Set out below are the formation energy, effective electron mass and mean nearest-neighbour distance of 13 crystals that contain silicon. Every value was calculated with SIESTA, using PBE+D3.

```
crystal,formation energy (eV/atom),electron mass (mₑ),mean nearest-neighbour distance (Å)
MgZnSiO4 (Imma),-2.420,0.32,1.7998
ZnCdSiO4 (Imma),-1.826,0.27,1.8310
MgZnSi2O6 (R3),-2.612,0.36,1.8329
Li4Cd2SiGeO8 (C2),-2.000,0.44,1.8449
Na2ZnSiO4 (C222_1),-2.216,0.41,1.8502
Si2SnS3O3 (P1),-1.448,0.52,1.8509
SiGe2SnO8 (P2),-1.824,0.22,1.8548
Mg2SiGeN4 (Pc),-1.075,0.29,1.8585
MgZnSiGeO6 (R3),-2.298,0.32,1.8671
Si3GeAs4O2 (P1),-0.595,0.32,1.9906
SiSnPb2O6 (R-3),-1.722,0.46,2.0246
SiGe3As4O2 (P1),-0.437,0.27,2.0590
Si2SnS6 (C2),-0.654,0.49,2.1917
```

The mean nearest-neighbour distance and the formation energy broadly rise together: where the one is larger, the other is usually higher as well. Compare MgZnSiGeO6 with ZnCdSiO4: the mean nearest-neighbour distance is larger for MgZnSiGeO6 (1.8671 Å, against 1.8310 Å), whereas the formation energy is lower (-2.298 eV/atom, against -1.826 eV/atom). Of the crystals in the table, Si2SnS6 has the largest mean nearest-neighbour distance, at 2.1917 Å, and MgZnSiO4 the smallest, at 1.7998 Å. With mean nearest-neighbour distances of 1.8502 Å and 1.8585 Å, Na2ZnSiO4 and Mg2SiGeN4 are hardly distinguishable in this respect, yet the formation energy is -2.216 eV/atom for the one and -1.075 eV/atom for the other.